Calculations with PBEsol in FLEUR have given us the density of states near the Fermi level and Fermi velocity of 9 crystals with the fluorite structure, which are set out in the table below. Structural relaxation had already been carried out with PBE before these values were calculated. No calculation stands behind the mean atomic mass, which we obtained from the formula of each crystal.

| crystal | DOS within 0.2 eV of the Fermi level (states/eV per atom) | mean Fermi velocity (×10⁵ m/s) | mean atomic mass (u) |
|---|---|---|---|
| LuH2 | 0.20 | 7.11 | 59.0 |
| AuBi2 | 0.27 | 12.53 | 205.0 |
| NiSi2 | 0.30 | 6.84 | 38.3 |
| ZrH2 | 0.47 | 2.56 | 31.1 |
| TiH2 | 0.58 | 1.91 | 16.6 |
| CrH2 | 0.60 | 3.25 | 18.0 |
| CrSi2 | 0.73 | 4.48 | 36.1 |
| TaAl2 | 1.08 | 3.60 | 78.3 |
| NbAl2 | 1.12 | 3.71 | 49.0 |

There is a general tendency for the mean atomic mass to be higher where the Fermi velocity is higher, even if not every crystal follows it. The comparison between NiSi2 and TaAl2 runs the other way. Although the Fermi velocity of NiSi2 is higher, at 6.84 ×10⁵ m/s against 3.60 ×10⁵ m/s, its mean atomic mass is lower, at 38.3 u against 78.3 u. Of all the entries, AuBi2 shows the highest Fermi velocity, namely 12.53 ×10⁵ m/s, and TiH2 the lowest, namely 1.91 ×10⁵ m/s.